This table gives the minimum direct gap, electron affinity and ionisation energy of 9 films with (11-20) faces that contain arsenic. Every value was computed with r2SCAN using VASP. Structures used here were relaxed beforehand with PBE.

| crystal | crystal structure | film | minimum direct gap (eV) | electron affinity (eV) | ionisation energy (eV) |
|---|---|---|---|---|---|
| GaInAsN(11-20) | P3m1 | 5.6 Å | 0.9 | 4.6 | 5.0 |
| In5As2P3(11-20) | R3m | 6.4 Å | 1.1 | 4.4 | 5.3 |
| Al5AsP4(11-20) | R3m | 7.8 Å | 1.8 | 4.3 | 5.9 |
| AlBSbAs(11-20) | R3m | 5.8 Å | 0.2 | 4.1 | 4.3 |
| In5As3P2(11-20) | R3m | 8.6 Å | 1.3 | 4.0 | 5.3 |
| AlIn4As3P2(11-20) | R3m | 8.5 Å | 1.4 | 3.9 | 5.4 |
| AlIn2As3(11-20) | P3m1 | 8.5 Å | 1.4 | 3.9 | 5.3 |
| Al2AsP(11-20) | P3m1 | 9.9 Å | 2.2 | 3.8 | 5.8 |
| AlGa2As3(11-20) | P3m1 | 4.1 Å | 2.1 | 3.6 | 5.6 |

- Al5AsP4(11-20) has the highest ionisation energy in the table, at 5.9 eV, and AlBSbAs(11-20) the lowest, at 4.3 eV.
- Sorting by ionisation energy shows a tendency: the higher the ionisation energy, the larger the minimum direct gap, with some departures.
- For Al5AsP4(11-20) (ionisation energy 5.9 eV, minimum direct gap 1.8 eV) and Al2AsP(11-20) (ionisation energy 5.8 eV, minimum direct gap 2.2 eV), the tendency fails: the higher ionisation energy belongs to Al5AsP4(11-20), yet its minimum direct gap is smaller.
- Crystals that contain phosphorus, 5 in all, reach a mean ionisation energy of 5.5 eV. The remaining ones come to 5.0 eV.